## Mean nearest-neighbour distance and work function of films that contain indium

The mean nearest-neighbour distance and work function shown here for 11 films that contain indium are calculated values. GPAW 26.7.0 was used, with PBE as the method.

| crystal | crystal structure | film | mean nearest-neighbour distance (Å) | work function (eV) |
|---|---|---|---|---|
| In2SbP(11-20) | R-3m | 6.0 Å | 2.7502 | 4.10 |
| In8CuAu(010) | C222 | 12.2 Å | 2.7907 | 3.96 |
| In2Ag3(0001) | – | 12 Å, In at the surface | 2.9167 | 3.82 |
| InCu2Au2Sn(001) | – | 13 Å, In at the surface | 2.7512 | 4.21 |
| InSe(110) | rock salt | 10.5 Å | 2.8547 | 4.34 |
| Y2In3Tl3(111) | – | 11 Å, Tl at the surface | 3.2279 | 3.81 |
| In4Au(110) | Ccce | 11.4 Å | 2.8438 | 3.99 |
| Li3In(100) | I4/mmm | 8.4 Å | 2.8674 | 3.42 |
| InMo6(111) | – | 13 Å, In at the surface | 2.6691 | 4.39 |
| MgIn(110) | P4/mmm | 9.3 Å | 3.1721 | 3.91 |
| ZnInNiSb(11-20) | P3m1 | 4.2 Å | 2.5175 | 4.33 |

For InMo6(111), a work function of 4.39 eV is calculated, which is the largest in the table. The smallest work function is that of Li3In(100), 3.42 eV. When the crystals are compared by work function, those with the larger values are mostly found to have a smaller mean nearest-neighbour distance. An exception is found for InSe(110) and In2SbP(11-20): the work function of InSe(110) is larger (4.34 eV against 4.10 eV), yet its mean nearest-neighbour distance is larger (2.8547 Å against 2.7502 Å).